For 8 crystals of space group Fmmm, we calculate the mean nearest-neighbour distance and maximum zone-centre phonon frequency without LO shift with EAM, running the calculations in LAMMPS, and collect the results in the table below. One column, the mean atomic mass, stands apart: the formula determines it, not the calculations.

| crystal | mean nearest-neighbour distance (Å) | max. phonon at Γ, no LO shift (cm⁻¹) | mean atomic mass (u) |
|---|---|---|---|
| Fe3Ni2 | 2.427 | 369 | 56.98 |
| W2Mo3 | 2.733 | 273 | 131.11 |
| Fe3Co2 | 2.453 | 307 | 57.08 |
| WMo2 | 2.735 | 256 | 125.25 |
| Ta3W2 | 2.768 | 207 | 182.11 |
| TiW4 | 2.730 | 272 | 156.65 |
| Ta2W | 2.790 | 179 | 181.91 |
| Ag2W3 | 2.740 | 223 | 153.45 |

Between Ta2W, at 179 cm⁻¹, and Fe3Ni2, at 369 cm⁻¹, lie the maximum zone-centre phonon frequencies without LO shift of all the other crystals. Where the maximum zone-centre phonon frequency without LO shift is higher, the mean nearest-neighbour distance tends to be smaller. With a maximum zone-centre phonon frequency without LO shift of 273 cm⁻¹, W2Mo3 outranks TiW4 at 272 cm⁻¹. Its mean nearest-neighbour distance, however, comes out larger: 2.733 Å for W2Mo3 against 2.730 Å for TiW4.